Here 8 copper interstitials in crystals that contain germanium are set side by side by their maximum gap near the Fermi level and defect formation energy. Every value was computed with PBEsol using VASP.

```
crystal    crystal structure                             defect  max. gap near the Fermi level (eV)  defect formation energy (eV)
SiGe                      Cm  Cu interstitial, cell of 31 atoms                               0.203                          1.44
Zn4SiGeO8                I-4  Cu interstitial, cell of 29 atoms                               1.253                          3.45
Si3Ge3N8                  C2  Cu interstitial, cell of 29 atoms                               1.619                          6.19
Ge5SnN8                   Pm  Cu interstitial, cell of 29 atoms                               0.746                          2.08
Si5GeC6                 P3m1  Cu interstitial, cell of 49 atoms                               1.775                          5.30
Ge3N4                 P6_3/m  Cu interstitial, cell of 29 atoms                               1.486                          3.15
SiGe4SnN8                 Pm  Cu interstitial, cell of 29 atoms                               0.874                          2.31
ZnGeP2                 I-42d  Cu interstitial, cell of 33 atoms                               0.642                          1.72
```

- At one end of the range stands the Cu interstitial in Si3Ge3N8, whose defect formation energy of 6.19 eV is the highest here. At the other end is the Cu interstitial in SiGe, with 1.44 eV.
- As a rule, crystals with a larger maximum gap near the Fermi level here also have a higher defect formation energy, though the pattern is not without exceptions.
- The comparison between the Cu interstitial in Si5GeC6 and the Cu interstitial in Si3Ge3N8 breaks the pattern. The maximum gap near the Fermi level is 1.775 eV for the Cu interstitial in Si5GeC6 and 1.619 eV for the Cu interstitial in Si3Ge3N8, but the defect formation energy of the Cu interstitial in Si5GeC6, 5.30 eV, is lower than the 6.19 eV found for the Cu interstitial in Si3Ge3N8.

All defects are taken as neutral, with energies given for atoms exchanged with the pure elements.